**Calculated band gap and lattice parameter c of crystals of space group P-4m2**

The table lists 6 crystals of space group P-4m2 with their band gap and lattice parameter c, all calculated with revPBE in ABINIT.

```
crystal  band gap (eV)  c (Å)
ZrHfO4           4.285   5.31
HfTiS4           0.316   6.36
ZrHfSe4          0.363   6.80
HfGeO4           1.037   5.57
HfTiO4           2.455   5.33
ZrHfS4           0.922   6.47
```

On the whole, the band gap falls as the lattice parameter c rises: where the lattice parameter c is larger, the band gap tends to be smaller. ZrHfSe4 and HfTiS4 go the other way. Although the lattice parameter c of ZrHfSe4 is larger (6.80 Å versus 6.36 Å), its band gap of 0.363 eV is larger than the 0.316 eV found for HfTiS4. The mean band gap is 2.592 eV for the 3 crystals that contain oxygen and 0.534 eV for those that do not.